**Table of lattice parameter a, Poisson's ratio and density of states near the Fermi level: crystals of space group R32**

I computed the lattice parameter a, Poisson's ratio and density of states near the Fermi level for 8 crystals of space group R32 with r2SCAN, using the unnamed plane-wave code, and collect the results in the following table.

\begin{tabular}{lrrr}
\hline
crystal & a (Å) & Poisson's ratio & DOS within 0.2 eV of the Fermi level (states/eV per atom) \\
\hline
TaV2N3 & 4.8731 & 0.2081 & 0.08 \\
Ta2VN3 & 4.9922 & 0.2136 & 0.04 \\
TaW2N3 & 4.9988 & 0.2793 & 0.46 \\
Ti3W5 & 7.0938 & 0.4081 & 1.00 \\
W5Mo3 & 7.1348 & 0.3140 & 0.40 \\
Ta3Al2W3 & 7.1851 & 0.3142 & 0.81 \\
Ti3Ta3Al2 & 7.2538 & 0.3399 & 1.33 \\
Nb3W5 & 7.2583 & 0.3689 & 0.74 \\
\hline
\end{tabular}

Crystals with a higher Poisson's ratio mostly have a higher density of states near the Fermi level as well. I note an exception in Ta2VN3 and TaV2N3: Ta2VN3 has the higher Poisson's ratio (0.2136, against 0.2081 for TaV2N3), while its density of states near the Fermi level of 0.04 states/eV per atom is lower than the 0.08 states/eV per atom of TaV2N3. Split into two groups, the table gives a mean Poisson's ratio of 0.2337 for the 3 crystals that contain nitrogen and 0.3490 for all others. Among these crystals, the Poisson's ratio of Ti3W5 is highest, at 0.4081, while that of TaV2N3 is lowest, at 0.2081.